# Computed electron affinity, band gap and ionisation energy for a set of films with (001) faces that contain oxygen

Calculations with PBEsol in SIESTA 5.4.2 provide the electron affinity, band gap and ionisation energy of 8 films with (001) faces that contain oxygen, which are set out in the table below. The crystal structures used in these calculations had previously been relaxed with PBE.

```
crystal	crystal structure	film	electron affinity (eV)	band gap (eV)	ionisation energy (eV)
Li2CO3(001)	C2/c	8.7 Å	1.03	5.1	6.155
HfGeO4(001)	I4_1/a	5.3 Å	4.08	3.2	7.238
HfSnO4(001)	P2_1/c	5.4 Å	4.51	2.2	6.743
LuNbO4(001)	P2_1	10.7 Å	0.92	2.8	3.702
MgWO4(001)	P2/c	7.5 Å	4.00	2.7	6.706
TiSi2O6(001)	C2/c	5.0 Å	6.66	0.5	7.207
Al2O3(001)	C2/m	11.0 Å	4.06	2.6	6.703
HfO2(001)	Pbca	5.1 Å	4.30	2.7	7.028
```

Of all the crystals listed, Li2CO3(001) shows the largest band gap (5.1 eV), while the smallest band gap belongs to TiSi2O6(001) (0.5 eV). As a rough tendency, rather than a strict rule, the band gap is smaller for those crystals whose electron affinity is larger. HfGeO4(001) runs against this tendency: its electron affinity of 4.08 eV is larger than that of MgWO4(001) (4.00 eV), yet its band gap, 3.2 eV, is larger than the 2.7 eV found for MgWO4(001).